The table lists the change in volume per atom and distance to the site's neighbours of 14 chlorine-doped crystals, calculated with r2SCAN+D3(BJ) in VASP.

```
crystal	crystal structure	defect	change in volume (%)	mean distance to neighbours (Å)
Sb4Te5Se	P2/m	Cl-doped, cell of 40 atoms	0.396	3.163
Sb2Te2Se	P-1	Cl-doped, cell of 30 atoms	0.851	3.128
Bi4Se3	R-3m	Cl-doped, cell of 28 atoms	0.602	2.939
SnSe2	CdI2 type	Cl-doped, cell of 27 atoms	0.575	2.819
TaSn2Se4S2	P3m1	Cl-doped, cell of 36 atoms	1.247	2.804
TiSnSe2S2	P3m1	Cl-doped, cell of 24 atoms	0.702	2.731
Ga3InS4	P3m1	Cl-doped, cell of 32 atoms	0.186	2.727
Hf3SeS5	P3m1	Cl-doped, cell of 36 atoms	-0.281	2.646
Ga2SeS	P-6m2	Cl-doped, cell of 32 atoms	0.469	2.639
MoTeSe	Pm	Cl-doped, cell of 24 atoms	0.535	2.635
TiMoTe2S2	P3m1	Cl-doped, cell of 24 atoms	0.354	2.545
TaMoS4	P-6m2	Cl-doped, cell of 24 atoms	-0.643	2.498
TaReMo2S8	Pmm2	Cl-doped, cell of 24 atoms	0.537	2.497
CoO2	CdI2 type	Cl-doped, cell of 27 atoms	10.468	2.237
```

The distance to the site's neighbours and the change in volume per atom did not follow each other in any evident way.